Crystals that contain tin, calculated mean nearest-neighbour distance and density

Below are mean nearest-neighbour distance and density for 10 crystals that contain tin. These are calculated values, obtained with SevenNet-0+D3(BJ) in SevenNet. Mean atomic mass comes from the chemical formula, not from the calculations.

| crystal | structure | mean atomic mass (u) | mean nearest-neighbour distance (Å) | density (g/cm³) |
|---|---|---|---|---|
| Si2SnO6 | C2 | 30 | 1.67 | 3.6 |
| Ge2SnO6 | C222 | 40 | 1.76 | 3.6 |
| Be2SiSnN4 | I-42m | 28 | 1.80 | 4.8 |
| Be2SiSnN4 | I-4 | 28 | 1.81 | 4.8 |
| SiGe2SnO8 | C2/m | 35 | 1.85 | 6.0 |
| HfTi2SnO8 | I-4 | 43 | 1.91 | 6.8 |
| GeSnO4 | Pmn2_1 | 43 | 1.95 | 6.4 |
| Hf2TiSnO8 | Immm | 54 | 2.02 | 7.5 |
| Zr2SnPbO8 | Cmm2 | 53 | 2.11 | 6.6 |
| CsSnI2Br | P4/mmm | 117 | 3.24 | 4.4 |

The mean nearest-neighbour distance ranges from 1.67 Å for Si2SnO6 to 3.24 Å for CsSnI2Br. The mean atomic mass and the mean nearest-neighbour distance tend to increase together in this table. The tendency does not hold for Ge2SnO6 and Be2SiSnN4 (I-4). Here Ge2SnO6 has the higher mean atomic mass, 40 u against 28 u, but a smaller mean nearest-neighbour distance, 1.76 Å against 1.81 Å.